Below you'll find maximum zone-centre phonon frequency without LO shift, volume per atom and effective hole mass for 7 crystals that contain platinum. These are calculated values (PBEsol, run in GPAW).

```
crystal,"max. phonon at Γ, no LO shift (cm⁻¹)",volume per atom (Å³),hole mass (mₑ)
HfPtGe (half-Heusler),183.96,19.008,0.336
ZrPtGe (half-Heusler),213.04,19.179,0.403
TiPtGe (half-Heusler),248.91,17.294,0.656
Cs2PtS2 (Immm),345.30,27.985,0.996
Na2PtS2 (Immm),352.57,19.719,1.093
PdPtSe2S2 (P2_1/c),414.85,20.815,0.651
PtGeO3 (Cc),679.74,11.743,1.804
```

At the top end for maximum zone-centre phonon frequency without LO shift is PtGeO3 with 679.74 cm⁻¹. At the bottom is HfPtGe with 183.96 cm⁻¹. There is a general tendency for the maximum zone-centre phonon frequency without LO shift to be higher where the effective hole mass is larger, with some exceptions. One exception is Cs2PtS2 compared with PdPtSe2S2: the effective hole mass of Cs2PtS2 is larger (0.996 mₑ against 0.651 mₑ), but its maximum zone-centre phonon frequency without LO shift is lower, at 345.30 cm⁻¹ against 414.85 cm⁻¹. Look at TiPtGe 248.91 cm⁻¹, ZrPtGe 213.04 cm⁻¹, HfPtGe 183.96 cm⁻¹: one element changes down a group, and the maximum zone-centre phonon frequency without LO shift decreases every time.